Computed band gap and ionisation energy for films that contain zirconium

For 12 films that contain zirconium, the band gap and ionisation energy have been calculated with r2SCAN, using VASP. The results are collected in the table below. All calculations start from structures that had previously been relaxed with PBE.

```
crystal         crystal structure                    film  band gap (eV)  ionisation energy (eV)
ZrHfO4(010)                P2_1/c                   9.8 Å           4.55                     8.0
ZrO2(100)                P4_2/mnm                   9.8 Å           4.40                     7.9
ZrHfTi2O8(100)              I-4m2                   3.4 Å           3.70                     7.4
ZrGeO4(100)                 I-4m2                   7.7 Å           3.21                     7.0
Zr2SiSnO8(100)              I-4m2                  10.2 Å           3.07                     7.2
ZrTiO4(001)                  P2/c                  10.3 Å           2.72                     6.5
Zr2HfO6(010)                    –  8 Å, Hf at the surface           2.45                     4.0
Li2ZrO3(010)                 C2/c                   4.5 Å           2.20                     4.9
Zr2SnO6(010)                    –  8 Å, Sn at the surface           2.00                     6.1
Zr2WO6(010)                     –   8 Å, W at the surface           1.90                     5.9
Zr3S2O4(100)                    –   7 Å, S at the surface           1.70                     6.9
Zr3Se2O4(100)                   –  7 Å, Se at the surface           0.47                     5.7
```

The highest ionisation energy in the table belongs to ZrHfO4(010) (8.0 eV), the lowest to Zr2HfO6(010) (4.0 eV). Where the ionisation energy is higher, the band gap is usually larger too. The comparison of Zr3S2O4(100) with Zr2HfO6(010) runs against this tendency. Although the ionisation energy of Zr3S2O4(100) is higher, at 6.9 eV compared with 4.0 eV, its band gap of 1.70 eV is smaller than the 2.45 eV of Zr2HfO6(010).